The 14 point defects in crystals that contain cadmium in the table below were calculated with Stillinger-Weber in LAMMPS, and for each we give the outward shift of the neighbours and maximum shift of a host atom.

```
crystal      crystal structure                                                                                defect  mean outward shift of neighbours (Å)  max. shift of a host atom (Å)
Zn2CdHgS4                 P3m1  Zn vacancy (site 1 of 2), +2.4% biaxial strain in the (0001) plane, cell of 31 atoms                                 -0.20                           0.64
ZnCd3HgSe5                  Cm                                            Cd vacancy (site 2 of 4), cell of 39 atoms                                 -0.33                           0.52
Zn3CdSe2S2                P3m1                                            Zn vacancy (site 1 of 3), cell of 31 atoms                                 -0.23                           0.33
Zn5CdSeS5                 P3m1                                             S vacancy (site 5 of 5), cell of 35 atoms                                 -0.27                           0.30
CdHg5Te6                  P31m                                     Hg-on-Te antisite (site 2 of 3), cell of 36 atoms                                  0.22                           0.24
Cd5Te2SeS2                 R3m                                            Te vacancy (site 1 of 2), cell of 29 atoms                                 -0.12                           0.17
Cd4TeSeS2                   Pm                                                   Se-on-Te antisite, cell of 32 atoms                                 -0.12                           0.12
ZnCdSeS                   P3m1                                           Se vacancy (next to 4 Cd), cell of 31 atoms                                 -0.08                           0.11
Zn2Cd4Se5S                P3m1                                            Se vacancy (site 3 of 5), cell of 35 atoms                                 -0.06                           0.08
Cd8TeSe3S4                  Pm                                      S-on-Se antisite (site 3 of 3), cell of 32 atoms                                 -0.05                           0.06
Zn2Cd3Se2S3                R3m                                            Cd vacancy (site 1 of 3), cell of 29 atoms                                 -0.03                           0.03
ZnCd5Hg2Se8                 Cm                                            Cd vacancy (site 2 of 5), cell of 31 atoms                                  0.00                           0.03
Cd4Se3S                  P-43m                                                          Se vacancy, cell of 31 atoms                                 -0.01                           0.03
Cd2HgSe3                  P3m1                                                   Cd-on-Hg antisite, cell of 24 atoms                                 -0.01                           0.01
```

Broadly, where the outward shift of the neighbours is larger, the maximum shift of a host atom is smaller. One exception is given by the Hg-on-Te antisite in CdHg5Te6 and the S-on-Se antisite in Cd8TeSe3S4: the outward shift of the neighbours is larger for the Hg-on-Te antisite in CdHg5Te6 (0.22 Å) than for the S-on-Se antisite in Cd8TeSe3S4 (-0.05 Å), while the maximum shift of a host atom is larger for the Hg-on-Te antisite in CdHg5Te6 (0.24 Å) than for the S-on-Se antisite in Cd8TeSe3S4 (0.06 Å). Averaged over the 8 crystals that contain zinc, the outward shift of the neighbours is -0.15 Å. For the remaining crystals it is -0.01 Å. The Hg-on-Te antisite in CdHg5Te6 has the largest outward shift of the neighbours in the table, at 0.22 Å, and the Cd vacancy in ZnCd3HgSe5 has the smallest outward shift of the neighbours, at -0.33 Å.